I have now computed longitudinal speed of sound, Poisson's ratio and Debye temperature for 17 crystals of space group Pm with PBEsol, running VASP, and the results are collected in the following table.

| crystal | longitudinal speed of sound (km/s) | Poisson's ratio | elastic Debye temperature (K) |
|---|---|---|---|
| ZrSiGeSnO8 | 8.034 | 0.29 | 666.87 |
| Si3Ge2SnN8 | 7.519 | 0.29 | 596.70 |
| Li6AsPO8 | 6.599 | 0.27 | 570.57 |
| Si10GeSn | 7.189 | 0.23 | 506.55 |
| ScAlIn2N4 | 6.516 | 0.33 | 457.98 |
| AlIn3N4 | 6.117 | 0.31 | 442.10 |
| Mg3Zn3W2N8 | 5.955 | 0.32 | 439.75 |
| Al2Cu2SO3 | 6.298 | 0.36 | 437.13 |
| Mg2ZnCdS3O | 5.299 | 0.37 | 302.85 |
| Ga6Sb3AsP2 | 4.599 | 0.26 | 298.54 |
| Al2GaInSb2As2 | 4.467 | 0.28 | 273.76 |
| Al3GaSb4 | 4.493 | 0.27 | 270.67 |
| Ta2NbSbO10 | 3.249 | 0.15 | 267.06 |
| CaY2Te3Se | 3.694 | 0.24 | 227.06 |
| Na2Sb2TeSe3 | 3.579 | 0.26 | 226.29 |
| Ga2Sb2As3P | 3.397 | 0.28 | 211.86 |
| Ca2Br3Cl | 3.358 | 0.29 | 194.31 |

The longitudinal speed of sound ranges from 3.249 km/s for Ta2NbSbO10 to 8.034 km/s for ZrSiGeSnO8. As far as I can see, the longitudinal speed of sound tends to follow the Debye temperature: where the Debye temperature is higher, the longitudinal speed of sound is usually higher too. I note an exception in Ta2NbSbO10 compared with Na2Sb2TeSe3: its Debye temperature is higher (267.06 K versus 226.29 K), while its longitudinal speed of sound is lower (3.249 km/s versus 3.579 km/s). For the 3 entries that contain germanium, I get a mean longitudinal speed of sound of 7.581 km/s. The other crystals give a mean of 4.830 km/s.